## Computed net spin moment per atom and work function for sheets that contain tellurium

All values below are calculated results, not measurements: net spin moment per atom and work function of 7 sheets that contain tellurium, obtained with LDA using GPAW 26.7.0.

| crystal | net moment per atom (μB) | work function (eV) |
|---|---|---|
| Ce2TeI2 | 0.40 | 4.0 |
| CrSnTe3 | 0.60 | 4.9 |
| Ta3CrTe8 | 0.20 | 4.9 |
| Ta3CrTe4Se4 | 0.18 | 5.0 |
| Ta3CrTe3Se5 | 0.10 | 5.0 |
| CrTe2 | 0.76 | 5.1 |
| NbVTe4 | 0.22 | 5.2 |

In this set, work function does not follow net spin moment per atom in any clear way. The net spin moment per atom of CrTe2 is the largest in the set (0.76 μB), and that of Ta3CrTe3Se5 is the smallest (0.10 μB).